Elastic constant C44, volume per atom and transverse speed of sound in crystals that contain scandium

The table lists the elastic constant C44, volume per atom and transverse speed of sound of 9 crystals that contain scandium. All values were calculated with SevenNet-l3i5 in SevenNet.

| crystal | structure | C44 (GPa) | volume per atom (Å³) | transverse speed of sound (km/s) |
|---|---|---|---|---|
| ScPtSb | half-Heusler | 36 | 21.8 | 1.968 |
| ScCuTe2 | P3m1 | 16 | 26.3 | 1.722 |
| LaScO3 | R32 | 47 | 14.6 | 3.078 |
| YScInN3 | P3m1 | 78 | 13.1 | 3.804 |
| ScPd3 | Cu3Au type | 62 | 16.2 | 2.318 |
| ScAlSb2 | P4/mmm | 6 | 25.3 | 1.778 |
| MgSc3O | Pm-3m | 44 | 18.0 | 3.400 |
| ScGaN2 | P3m1 | 43 | 13.2 | 3.345 |
| ScAlGaInS6 | R3 | 24 | 20.0 | 2.780 |

In this table, the volume per atom of ScCuTe2 is the largest, at 26.3 Å³. That of YScInN3 is the smallest, at 13.1 Å³. Crystals with a higher transverse speed of sound mostly have a smaller volume per atom. An exception is MgSc3O. Its transverse speed of sound of 3.400 km/s is higher than the 3.078 km/s of LaScO3. Its volume per atom of 18.0 Å³ is larger than the 14.6 Å³ of LaScO3.